Calculated distance to the site's neighbours and substitution energy (method PET-OMAD-S, code UPET 0.3.1) are tabulated for 11 lithium-doped crystals.

| crystal | crystal structure | defect | mean distance to neighbours (Å) | substitution energy (eV) |
|---|---|---|---|---|
| MgZn5O6 | R3 | Li-doped, cell of 48 atoms | 1.9655 | -0.154 |
| Ge3SnC4 | Pm | Li-doped, cell of 32 atoms | 2.1279 | 1.233 |
| Na2CaOF2 | P4/mmm | Li-doped, cell of 24 atoms | 2.1344 | -0.401 |
| NaHO | Pbcm | Li-doped, cell of 24 atoms | 2.4259 | -0.384 |
| Al4Ni2AgRu | P4/mmm | Li-doped, cell of 32 atoms | 2.5474 | -0.367 |
| ZnCu2GeTe4 | I-4 | Li-doped, cell of 40 atoms | 2.6232 | -0.610 |
| Ba3Al3Ga2 | P6_3/mmc | Li-doped, cell of 32 atoms | 2.7205 | 1.175 |
| Mg3Ni3As4 | P-43m | Li-doped, cell of 30 atoms | 2.7349 | -0.193 |
| Ti6AuIr | Pm-3 | Li-doped, cell of 32 atoms | 2.8296 | 2.878 |
| AlGaAu | I-4m2 | Li-doped, +4.5% biaxial strain in the (001) plane, cell of 24 atoms | 2.8593 | -0.237 |
| Mg3Sc | Cu3Au type | Li-doped, cell of 32 atoms | 3.1577 | 0.403 |

The highest substitution energy belongs to Li-doped Ti6AuIr and the lowest substitution energy to Li-doped ZnCu2GeTe4. There is no clear relation between distance to the site's neighbours and substitution energy in this table. Li-doped Ge3SnC4 and Li-doped Na2CaOF2 have nearly the same distance to the site's neighbours (2.1279 Å and 2.1344 Å) but clearly different substitution energies (1.233 eV and -0.401 eV). The energies refer to neutral defects and to atoms taken from or given to the pure elements.